Crystals of space group C2/m: minimum direct gap and mean nearest-neighbour distance

For 9 crystals of space group C2/m, the minimum direct gap and mean nearest-neighbour distance were calculated with PBE, using VASP 6.6.1, and the results are collected in the following table.

| crystal | minimum direct gap (eV) | mean nearest-neighbour distance (Å) |
|---|---|---|
| ZnPtSe2 | 0.971 | 2.436 |
| Al2S3 | 1.714 | 2.291 |
| Sc5In2N7 | 0.961 | 2.248 |
| KLaPdO3 | 0.817 | 2.216 |
| Sc4AlN5 | 1.319 | 2.190 |
| NaLiSc2O4 | 4.056 | 2.172 |
| AgPS3 | 1.718 | 2.158 |
| Li2Al3AuO6 | 2.596 | 1.895 |
| Li2CO3 | 4.698 | 1.556 |

The table shows a broad inverse tendency: where the minimum direct gap is larger, the mean nearest-neighbour distance is usually smaller. ZnPtSe2 departs from this tendency. Its minimum direct gap is larger than that of KLaPdO3 (0.971 eV against 0.817 eV), yet its mean nearest-neighbour distance is larger (2.436 Å against 2.216 Å). Li2CO3 stands at the upper end of the range, with a minimum direct gap of 4.698 eV, and KLaPdO3 at the lower end, with 0.817 eV.